Below are 15 crystals of space group Pmc2_1. Their shear modulus, transverse speed of sound and volume per atom were calculated with SevenNet-0. The program was SevenNet. The mean atomic mass comes from the formula alone. No calculation was needed for it.

| crystal | shear modulus (GPa) | mean atomic mass (u) | transverse speed of sound (km/s) | volume per atom (Å³) |
|---|---|---|---|---|
| TiVO4 | 19 | 27.1 | 2.677 | 16.912 |
| Pd2SiGe | 22 | 78.4 | 1.650 | 15.748 |
| HfWSi2 | 49 | 104.6 | 2.114 | 15.690 |
| NbWSi2 | 50 | 83.2 | 2.344 | 15.036 |
| TiWSi2 | 52 | 72.0 | 2.512 | 14.513 |
| TiRu2MoSi2 | 31 | 67.0 | 2.009 | 14.347 |
| VWSi2 | 46 | 72.7 | 2.285 | 13.789 |
| TiNi2MoSi2 | 50 | 52.9 | 2.731 | 12.990 |
| VNiRu2Si2 | 43 | 61.3 | 2.329 | 12.756 |
| CoNiSiGe | 42 | 54.6 | 2.418 | 12.658 |
| Ga2FeCo | 30 | 63.6 | 1.890 | 12.652 |
| VCo2NiSi2 | 52 | 47.3 | 2.776 | 11.654 |
| WSiC2 | 72 | 59.0 | 2.834 | 10.925 |
| CoNi3Si2 | 50 | 48.5 | 2.606 | 10.897 |
| Mg3CoSi2O8 | 54 | 22.6 | 3.951 | 10.764 |

The highest shear modulus in the table belongs to WSiC2, at 72 GPa. The lowest belongs to TiVO4, at 19 GPa. The shear modulus and the transverse speed of sound tend to rise together. There may be exceptions. Not every pair follows the trend. For HfWSi2, the shear modulus is 49 GPa and the transverse speed of sound is 2.114 km/s. For TiVO4, they are 19 GPa and 2.677 km/s. So HfWSi2 has the higher shear modulus but the lower transverse speed of sound.